# Calculated densities for crystals of space group Imma that contain cadmium

For 12 crystals of space group Imma that contain cadmium, densities were calculated with PBEsol in VASP 6.6.1, and the table gives the results. The mean atomic mass column follows directly from each formula.

```
crystal   density (g/cm³)  mean atomic mass (u)
CdAl2O4              5.15                  32.9
ZnCdSiO4             5.83                  38.6
CdNiO4               4.44                  39.2
CdTiO3               6.28                  41.7
Cd2SiO4              6.33                  45.3
ZnCdSnO4             6.67                  51.5
In2CdO4              6.96                  58.0
Cd2SnO4              6.87                  58.2
CaCd2                5.80                  88.3
CdCuAg               9.57                  94.6
CdPbTe2              7.91                 143.7
CdPb3Te4             8.10                 155.6
```

Of all entries, CdCuAg has the highest density (9.57 g/cm³) and CdNiO4 the lowest (4.44 g/cm³). Crystals with a higher mean atomic mass mostly have a higher density as well.

An exception is CaCd2. Its mean atomic mass, 88.3 u, is higher than that of Cd2SiO4, 45.3 u, but its density, 5.80 g/cm³, is lower than the 6.33 g/cm³ of Cd2SiO4. More room per atom explains why CaCd2 is less dense than Cd2SiO4 even with heavier atoms. Its volume per atom is 25.263 Å³, against 11.881 Å³ for Cd2SiO4. Split by whether they contain oxygen, the crystals give mean densities of 6.07 g/cm³ for the 8 that do and 7.84 g/cm³ for the others.